### Worked example with crystals that contain tin: minimum direct gaps

In this example, GPAW and HSE06@PBE were used to calculate the minimum direct gaps for 10 crystals that contain tin, and the results are collected in the table below. One detail to keep in mind is that the crystal structures were relaxed with PBEsol before these calculations were made. Strictly speaking, the mean atomic mass is not a result of these calculations but a value that follows from the formula.

```
crystal    structure  minimum direct gap (eV)  mean atomic mass (u)
Li8SnO6       P6_3cm                    4.065                 18.01
GeSnO4         P-4m2                    2.461                 42.56
ZnSnO3           R-3                    3.388                 46.42
In2GeSnO7         Cm                    3.480                 48.45
HfZn2SnO6         R3                    4.567                 52.40
PtSn3SeS7        R3m                    1.464                 71.22
ZrSnSe4          I-4                    1.973                 87.64
Ge5SnTe6          Pm                    0.440                103.95
Li2SnPbI6     P4/mmm                    0.921                110.12
Cs2ZnSnI6       P4/m                    1.893                121.13
```

One trend stands out: when the mean atomic mass is higher, the minimum direct gap is in most cases smaller. Not every pair follows it. Compare HfZn2SnO6 and GeSnO4: the mean atomic mass of HfZn2SnO6 is 52.40 u, that of GeSnO4 is 42.56 u, but for the minimum direct gap we find 4.567 eV for HfZn2SnO6 and 2.461 eV for GeSnO4, so the minimum direct gap of HfZn2SnO6 is larger. For a further exception, take Cs2ZnSnI6 and Ge5SnTe6. You would expect Cs2ZnSnI6, with the higher mean atomic mass of 121.13 u against 103.95 u, to follow the trend. Its minimum direct gap, however, is larger: 1.893 eV for Cs2ZnSnI6 compared with 0.440 eV for Ge5SnTe6. On average, the minimum direct gap is 3.592 eV for the 5 crystals that contain oxygen and 1.338 eV for the remaining ones. A quick scan shows that the minimum direct gap ranges from 0.440 eV for Ge5SnTe6 up to 4.567 eV for HfZn2SnO6.

Keep in mind that these calculations say nothing about whether every crystal here can actually be made. Some are known only on paper.